**Crystals of two elements: calculated net spin moments per atom**

We calculated the net spin moments per atom for 17 crystals of two elements and collected the results in the table below. The method was LDA, and the program was SIESTA. All structures had been relaxed with r2SCAN before we ran the calculations described here. The mean atomic mass in the table was not a result of the calculations. It followed directly from the chemical formula.

```
crystal,structure,net moment per atom (μB),mean atomic mass (u)
MnB2,P6/mmm,0.000,26
VAu3,P4/mmm,0.000,160
YNi3,R-3m,0.040,66
MnGa4,Im-3m,0.083,67
CoRu7,P-6m2,0.117,96
CrRh3,Cu3Au type,0.292,90
VO2,P4_2/mnm,0.325,28
Mn3Si,Fm-3m,0.344,48
VAg8,I4/mmm,0.373,102
Ni4Pd,C2/m,0.574,68
TiBr2,fluorite,0.667,69
TiF2,fluorite,0.667,29
Co3C,Pnma,0.675,47
YCo3,R-3m,0.805,66
MnPd3,Cu3Au type,1.125,94
Fe3C,Pnma,1.412,45
Mn3Sn,Fm-3m,2.273,71
```

In this set of crystals, the mean atomic mass told us little about the net spin moment per atom. We saw no clear pattern between them.